Maximum shift of a host atom and gap between filled and empty levels for point defects in crystals that contain oxygen

The table lists the maximum shift of a host atom and gap between filled and empty levels of 11 point defects in crystals that contain oxygen, calculated with r2SCAN in VASP.

```
crystal    crystal structure                                             defect  max. shift of a host atom (Å)  gap between filled and empty levels (eV)
ZrHfO4                 P-4m2                  Hf interstitial, cell of 25 atoms                            2.5                                       1.5
InGaZnO4                 R3m                  Zn interstitial, cell of 29 atoms                            0.8                                       0.0
SnO2                I4_1/amd                   O interstitial, cell of 31 atoms                            0.6                                       1.8
La2O3                   Ia-3         La vacancy (site 2 of 2), cell of 39 atoms                            0.5                                       0.0
PbSb2O6                P-31m                       Sb vacancy, cell of 26 atoms                            0.3                                       0.0
MgZn7O8                   Cm          O vacancy (site 3 of 6), cell of 31 atoms                            0.2                                       2.1
MgZn2CdO4                 Pm                Cd-on-Mg antisite, cell of 32 atoms                            0.2                                       1.0
ZrHfGe2O8                I-4  Hf-on-Ge antisite (site 1 of 2), cell of 24 atoms                            0.2                                       4.8
ZnO                rock salt                       Zn vacancy, cell of 31 atoms                            0.1                                       0.0
Ta2O5                   Cmmm                  Li interstitial, cell of 29 atoms                            0.1                                       0.0
Li6BrClO2             P4/mmm                Br-on-Cl antisite, cell of 40 atoms                            0.0                                       5.2
```

In this set, the maximum shift of a host atom is no guide to the gap between filled and empty levels.